Values of mean nearest-neighbour distance and surface energy across films that contain carbon

This table holds the mean nearest-neighbour distance and surface energy for 8 films that contain carbon. None of it is measured: the numbers were computed with PET-OMAD-S+D3(BJ), using UPET.

```
crystal         crystal structure    film  mean nearest-neighbour distance (Å)  surface energy (J/m²)
ZnCN2(110)                  I-42d  15.5 Å                               1.4005                    0.5
HfSiC2(11-20)                P3m1   5.0 Å                               1.9353                    2.2
BaCSNCl(010)               P2_1/m   6.9 Å                               1.9562                    0.5
TiSiC2(11-20)                P3m1   4.8 Å                               1.8779                    2.6
HfC(110)              zinc blende   8.9 Å                               2.1147                    2.4
Al2CS(11-20)                  R3m   6.9 Å                               1.9859                    1.6
TiSi3C4(11-20)               P3m1   4.7 Å                               1.8340                    2.9
Al4C3(11-20)                 R-3m   6.7 Å                               1.9432                    2.4
```

We see no clear connection between the surface energy and the mean nearest-neighbour distance in these crystals. If we take only the 3 crystals that contain silicon, the surface energy averages 2.6 J/m². Over the remaining crystals it averages 1.5 J/m².